Table of net spin moment per atom, density of states near the Fermi level and work function for films that contain nickel

For 10 films that contain nickel, the table gives net spin moment per atom, density of states near the Fermi level and work function as calculated with LDA in SIESTA. All structures had first been relaxed, using PBE.

| crystal | crystal structure | film | net moment per atom (μB) | DOS within 0.2 eV of the Fermi level (states/eV per atom) | work function (eV) |
|---|---|---|---|---|---|
| Ni2AgAu(010) | C2/m | 4.2 Å | 0.3 | 1.3 | 4.857 |
| NiPt(110) | P4/mmm | 15.4 Å | 0.5 | 1.7 | 5.352 |
| Ni3Pt(001) | C2/c | 5.5 Å | 0.6 | 1.7 | 5.239 |
| MnAlNi(11-20) | P6_3/mmc | 8.3 Å | 1.1 | 0.9 | 4.762 |
| FeNiPt2(110) | P4/mmm | 5.8 Å | 1.1 | 1.5 | 5.291 |
| FeNiPt(11-20) | P3m1 | 6.7 Å | 1.3 | 1.1 | 4.606 |
| FeNi(101) | P4/mmm | 8.2 Å | 1.7 | 1.0 | 5.040 |
| Fe3Ni2(0001) | R-3m | 12.3 Å | 1.9 | 1.4 | 3.689 |
| Fe2CoNi(010) | Cm | 7.5 Å | 1.9 | 1.0 | 4.185 |
| MnFeNi2(110) | P4/mmm | 5.6 Å | 2.0 | 1.0 | 4.486 |

Work function and net spin moment per atom tend to move in opposite directions, a larger work function mostly paired with a smaller net spin moment per atom. FeNiPt2(110) and Ni2AgAu(010) run against this: FeNiPt2(110) has the larger work function (5.291 eV against 4.857 eV), yet its net spin moment per atom is larger (1.1 μB against 0.3 μB). The 6 crystals that contain iron have a mean net spin moment per atom of 1.6 μB, the others one of 0.6 μB. At 2.0 μB, the net spin moment per atom of MnFeNi2(110) is the largest in the table. At 0.3 μB, that of Ni2AgAu(010) is the smallest.